We calculate the band gaps of 6 crystals of space group P-43m with PW91, using VASP 6.6.1, and collect the results in the table below. The crystal structures were relaxed with PBEsol before these calculations. Unlike the other columns, the mean atomic mass comes from the chemical formula, not from a calculation.

| crystal | mean atomic mass (u) | band gap (eV) |
|---|---|---|
| Si3PbC4 | 42.4 | 2.10 |
| KMnCu3S4 | 45.9 | 0.00 |
| Be4TeSe3 | 50.1 | 2.00 |
| GaAl3N4 | 25.8 | 3.46 |
| Be4Te3Se | 62.2 | 1.93 |
| Si3GeC4 | 25.6 | 1.65 |

The band gap ranges from 0.00 eV for KMnCu3S4 up to 3.46 eV for GaAl3N4. This set of crystals shows no clear link between band gap and mean atomic mass.